The volume per atom and Debye temperature of 10 crystals of space group P4/mmm that contain oxygen are given below. Each value is a calculated result. The calculations used PBE in VASP 6.6.1.

| crystal | volume per atom (Å³) | elastic Debye temperature (K) |
|---|---|---|
| LaLuGa2O6 | 11.5 | 493.2 |
| RbNaTa2O6 | 13.0 | 537.5 |
| Ca2ZrPbO6 | 14.7 | 473.3 |
| Ba2ZrPbO6 | 15.8 | 429.4 |
| Sr2TiSnO6 | 13.1 | 581.9 |
| NaLaTi2O6 | 11.9 | 628.8 |
| Ba2ZrHfO6 | 15.0 | 494.0 |
| Sr2ZrPbO6 | 15.1 | 453.5 |
| KLaHf2O6 | 14.0 | 484.4 |
| Sr2HfPbO6 | 14.9 | 432.1 |

The volume per atom mostly falls as the Debye temperature grows. A few crystals may break this pattern. Compare Sr2TiSnO6 with LaLuGa2O6. The Debye temperature is higher for Sr2TiSnO6, at 581.9 K against 493.2 K. The volume per atom of Sr2TiSnO6, 13.1 Å³, is nevertheless larger than that of LaLuGa2O6, 11.5 Å³. Among the crystals here, 4 contain lead. For these, the Debye temperature averages 447.1 K. For all others it averages 536.6 K. The Debye temperature hardly differs between LaLuGa2O6 and Ba2ZrHfO6. It is 493.2 K and 494.0 K. The volume per atom is clearly different, at 11.5 Å³ and 15.0 Å³.

PBE tends to overestimate volumes slightly. The densities it gives are slightly too low as a result.